The table below lists the density and volume per atom of 10 elemental crystals, calculated with PBEsol in VASP.

```
crystal,density (g/cm³),volume per atom (Å³)
Li (P4_132),0.5,22.10
K (Immm),0.9,71.14
N (P2_13),0.9,24.55
Ca (P6/mmm),1.6,41.21
Ca (P6_3/mmc),1.6,40.64
Al (C2/c),2.6,17.33
C (Im-3m),2.8,7.15
P (hcp),3.6,14.32
Tc (hcp),11.5,13.99
Pt (Pm-3n),20.8,15.59
```

The density ranges from 0.5 g/cm³ for Li up to 20.8 g/cm³ for Pt. As a rule, the higher the density, the smaller the volume per atom, though not without exceptions. Not every pair follows this. For Ca (P6/mmm) and Li the density is 1.6 g/cm³ and 0.5 g/cm³, and the volume per atom is 41.21 Å³ and 22.10 Å³, so Ca (P6/mmm) has the higher density but the larger volume per atom. The heavier atoms of Ca (P6/mmm) decide the matter. With a mean atomic mass of 40 u against 7 u, Ca (P6/mmm) is denser than Li despite its larger volume per atom.